### Calculated minimum optical phonon frequency and elastic constant C11 of crystals of four elements

The table below gives the minimum optical phonon frequency and elastic constant C11 of 9 crystals of four elements, all calculated with MACE-MPA-0 in MACE.

| crystal | min. optical phonon at Γ (cm⁻¹) | C11 (GPa) |
|---|---|---|
| La2YAl3O9 (P4/mmm) | -71.1 | 333 |
| Li4AlAgPd2 (R-3m) | 64.3 | 101 |
| Mn6AlAuC2 (P4/mmm) | 91.2 | 274 |
| Ba2TiMoS6 (P-3m1) | -60.6 | 74 |
| Na3TaH6O7 (R3) | 116.6 | 57 |
| BaSrNb2O6 (Fm-3m) | -51.1 | 309 |
| Mg2HfTiO6 (R3) | 159.9 | 295 |
| GaNiCuPt (F-43m) | 124.1 | 160 |
| BaSc2SnO6 (R3) | 92.9 | 237 |

Of the crystals listed, La2YAl3O9 has the highest elastic constant C11, at 333 GPa, and Na3TaH6O7 the lowest, at 57 GPa. Across the table, the elastic constant C11 does not follow the minimum optical phonon frequency in any evident way. Averaged over the 5 crystals that contain oxygen, the elastic constant C11 is 246 GPa. The remaining crystals average 152 GPa. In the table of phonon frequencies, a negative value denotes an imaginary frequency, which indicates that the structure is not stable in this form.